Distance to the site's neighbours and substitution energy of point defects in crystals that contain gallium

Calculations with PBE+D3(BJ) in GPAW 26.7.0 were carried out for 8 point defects in crystals that contain gallium, and the resulting distance to the site's neighbours and substitution energy are tabulated below.

```
crystal    crystal structure                                                              defect  mean distance to neighbours (Å)  substitution energy (eV)
Ga4TeSe2S               P3m1                                           I-doped, cell of 32 atoms                           2.7746                      0.33
Ga2TeSe                  R3m  Bi-doped, −1% biaxial strain in the (0001) plane, cell of 28 atoms                           2.6906                      1.38
GaInS2                   R3m                                          Sn-doped, cell of 28 atoms                           2.6906                      1.40
GaInSeS                 P3m1                                          Cl-doped, cell of 32 atoms                           2.7229                      0.61
Ga2CS                    R3m                                          Se-doped, cell of 28 atoms                           2.4923                      0.59
Ga4Se3S                 P3m1                                           C-doped, cell of 32 atoms                           2.1108                      4.70
GaP              zinc blende                                          Te-doped, cell of 32 atoms                           2.6698                      1.51
Ga3InS4                 P3m1                                          Cl-doped, cell of 32 atoms                           2.7373                      0.54
```

Crystals with a higher substitution energy tend to have a smaller distance to the site's neighbours. Sn-doped GaInS2 does not follow this tendency. Compared with Se-doped Ga2CS, it has the higher substitution energy (1.40 eV against 0.59 eV), but the larger distance to the site's neighbours (2.6906 Å against 2.4923 Å). Among the crystals listed, the substitution energy is highest for C-doped Ga4Se3S at 4.70 eV and lowest for I-doped Ga4TeSe2S at 0.33 eV.